Calculations with PBE+D3(BJ) in CP2K gave volume per atom and density for 7 crystals of space group Fm-3m. The table collects the results.

```
crystal     volume per atom (Å³)  density (g/cm³)
Li3Sb                       16.2            3.656
Na3Sb                       25.2            3.141
K3Sb                        36.5            2.718
Rb3Sb                       42.4            3.700
Cs2TlBiBr6                  42.8            4.496
Cs2SnI6                     44.5            4.752
Cs3Sb                       48.7            4.439
```

Where the density is higher, the volume per atom is usually larger too. The tendency fails for Li3Sb and K3Sb. The density is 3.656 g/cm³ for Li3Sb and 2.718 g/cm³ for K3Sb. The volume per atom is 16.2 Å³ for Li3Sb and 36.5 Å³ for K3Sb, so that of Li3Sb is smaller.

A crystal's density depends only on its mean atomic mass and its volume per atom. The first is divided by the second. Using u and Å³, a factor of 1.6605 yields g/cm³. Compare Li3Sb and Rb3Sb. Their density is almost equal: 3.656 g/cm³ and 3.700 g/cm³. Their volume per atom is not: 16.2 Å³ and 42.4 Å³.